This entry gives density, mean nearest-neighbour distance and formation energy for 8 crystals of three elements. The values come from WC calculations in SIESTA 5.4.2.

| crystal | structure | density (g/cm³) | mean nearest-neighbour distance (Å) | formation energy (eV/atom) |
|---|---|---|---|---|
| Sr6CaLa7 | Pm | 4.5 | 3.7515 | 0.0801 |
| LiTa2Au | Pmmm | 14.4 | 2.7027 | 0.2314 |
| CuAg3I4 | P-43m | 5.9 | 2.6620 | -0.3380 |
| LiAlGe | P4/nmm | 3.2 | 2.6310 | -0.2570 |
| CaHCl | P6_3/mmc | 2.6 | 2.4451 | -1.6561 |
| ScIn5N6 | P31m | 6.2 | 2.1393 | -0.4410 |
| Ta2NbN3 | Ima2 | 12.1 | 2.0759 | -1.5882 |
| BaGeO3 | P2_12_12_1 | 5.1 | 1.9435 | -2.3559 |

A larger mean nearest-neighbour distance mostly goes with a higher formation energy in this table. An example that breaks the trend is Sr6CaLa7, whose mean nearest-neighbour distance of 3.7515 Å is larger than the 2.7027 Å of LiTa2Au, but whose formation energy of 0.0801 eV/atom is lower than the 0.2314 eV/atom of LiTa2Au. The mean nearest-neighbour distance of Sr6CaLa7 is 3.7515 Å, the largest here. The mean nearest-neighbour distance of BaGeO3 is 1.9435 Å, the smallest here.